**Maximum atomic spin moment and volume per atom, crystals of space group Pnma**

Maximum atomic spin moment and volume per atom were calculated for 7 crystals of space group Pnma with PBE in VASP and are collected below.

```
crystal  max. spin moment of an atom (μB)  volume per atom (Å³)
FeP                                  0.68                 11.35
CrNiSi                               2.25                 12.08
CoRuAs                               0.62                 13.07
TiMnSi                               1.63                 13.57
ScNiSi                               0.00                 14.91
LuNiGe                               0.00                 16.89
LaZnCo                               0.00                 19.35
```

Averaged over the 3 crystals that contain silicon, the maximum atomic spin moment is 1.29 μB. Over the rest it is 0.33 μB. In most rows a larger volume per atom goes with a smaller maximum atomic spin moment. CrNiSi and FeP go against the trend. Volume per atom: 12.08 Å³ and 11.35 Å³. Maximum atomic spin moment: 2.25 μB and 0.68 μB, so the maximum atomic spin moment of CrNiSi is larger.

Volumes from PBE tend to be slightly larger than measured ones, which makes the densities slightly too low.